What follows is a table of 13 crystals of space group R3 that contain oxygen. For each, the elastic constant C13, formation energy and density come from calculations with MACE-MPA-0, carried out in MACE.

| crystal | C13 (GPa) | formation energy (eV/atom) | density (g/cm³) |
|---|---|---|---|
| InCuGeSnO6 | 74.05 | -1.4734 | 6.5 |
| ZnGeBi2O6 | 27.40 | -1.5227 | 8.4 |
| MgZn4CdO6 | 84.45 | -1.6890 | 5.2 |
| MgCdGeSnO6 | 104.12 | -1.8512 | 6.2 |
| Na3LiNb2Sb2O12 | 77.95 | -2.1557 | 4.9 |
| ScIn3O6 | 103.52 | -2.1950 | 6.2 |
| Mg4SiGeSn2O12 | 109.34 | -2.3320 | 5.0 |
| TiAl2BiO6 | 73.47 | -2.5438 | 6.3 |
| RbLiNb2O6 | 16.80 | -2.5865 | 3.7 |
| ScGaO3 | 66.04 | -2.7333 | 4.7 |
| YAl3O6 | 91.20 | -3.2163 | 4.5 |
| La5AlO9 | 77.66 | -3.4897 | 6.0 |
| LuYSc2O6 | 93.34 | -3.6928 | 5.7 |

Knowing the elastic constant C13 of a crystal here tells us little about its formation energy.